Distance to the site's neighbours and change in volume per atom across point defects in crystals that contain gallium, calculated values

The distance to the site's neighbours and change in volume per atom of 12 point defects in crystals that contain gallium are tabulated below. I obtained them from calculations with PET-MAD-S 1.6+D3(BJ), carried out in UPET.

```
crystal,crystal structure,defect,mean distance to neighbours (Å),change in volume (%)
Ga5As3P2,R3m,"C-doped, cell of 40 atoms",2.051,-2.4
GaAlP2,R3m,25% Ge,2.364,-0.1
Ga7As3P4,R3,"Zn-doped, cell of 28 atoms",2.367,-0.2
Ga2AsP,P-4m2,"Ge-doped, cell of 32 atoms",2.372,0.2
AlGa4As2P3,Imm2,25% Ge,2.384,1.0
AlGa5AsP5,Pm,10% Pb,2.595,3.2
Ga7InAs8,Cm,"Se-doped, cell of 32 atoms",2.598,0.7
Ga2In3P5,R3m,"Pb-doped, cell of 30 atoms",2.600,1.1
GaAl3As4,P-43m,"In-doped, cell of 32 atoms",2.603,1.4
Ga3InAs4,P3m1,"Sb-doped, cell of 48 atoms",2.608,1.0
GaSb,zinc blende,"Te-doped, cell of 32 atoms",2.749,0.6
Al2Ga2Sb3As,Pm,25% Pb,2.837,4.2
```

Crystals with a larger distance to the site's neighbours tend to have a larger change in volume per atom as well, though not in every case. I find that Te-doped GaSb and AlGa5AsP5 with 10% Pb break the tendency. Te-doped GaSb has the larger distance to the site's neighbours (2.749 Å to 2.595 Å), while its change in volume per atom, 0.6 %, is smaller than that of AlGa5AsP5 with 10% Pb, 3.2 %.